**A look at aluminium-doped crystals through their maximum gap near the Fermi level, change in volume per atom and substitution energy**

What follows is a table of 12 aluminium-doped crystals. For each, the maximum gap near the Fermi level, change in volume per atom and substitution energy come from calculations with PBEsol, carried out in GPAW.

| crystal | crystal structure | defect | max. gap near the Fermi level (eV) | change in volume (%) | substitution energy (eV) |
|---|---|---|---|---|---|
| C | diamond | Al-doped, cell of 54 atoms | 3.09 | 3.43 | 7.85 |
| ZrHfSi2O8 | I-4m2 | Al-doped, cell of 36 atoms | 4.62 | 1.10 | 2.86 |
| SiC | P6_3mc | Al-doped, cell of 48 atoms | 1.72 | 0.67 | 1.79 |
| TiSi4C5 | Cm | Al-doped, cell of 30 atoms | 1.21 | 1.08 | 1.66 |
| ZnS | P6_3mc | Al-doped, cell of 36 atoms | 1.92 | 1.15 | 1.17 |
| ZrNiSn | I-4m2 | Al-doped, −1% biaxial strain in the (001) plane, cell of 24 atoms | 0.53 | −0.24 | 1.08 |
| Si | diamond | Al-doped, cell of 32 atoms | 0.39 | 0.77 | 0.88 |
| Si3Ge2 | Cm | Al-doped, cell of 30 atoms | 0.43 | 0.78 | 0.65 |
| Si3Ge5 | R3m | Al-doped, cell of 32 atoms | 0.30 | 0.70 | 0.45 |
| CdSe | zinc blende | Al-doped, cell of 32 atoms | 0.51 | −0.29 | 0.28 |
| LiGaTe2 | I-42d | Al-doped, cell of 40 atoms | 1.71 | 0.05 | −0.30 |
| Cu2ZnSnSe4 | I-4 | Al-doped, cell of 32 atoms | 0.30 | −1.76 | −1.07 |

Crystals with a larger change in volume per atom tend to have a higher substitution energy as well. Compare Al-doped Si3Ge2 and Al-doped SiC: the change in volume per atom is larger for Al-doped Si3Ge2 (0.78 %, against 0.67 %), while the substitution energy is lower (0.65 eV, against 1.79 eV). On average, the change in volume per atom is 1.73 % for the 3 crystals that contain carbon and 0.25 % for the remaining ones. These defects carry no charge, and their energies are calculated for atoms exchanged with the pure elements.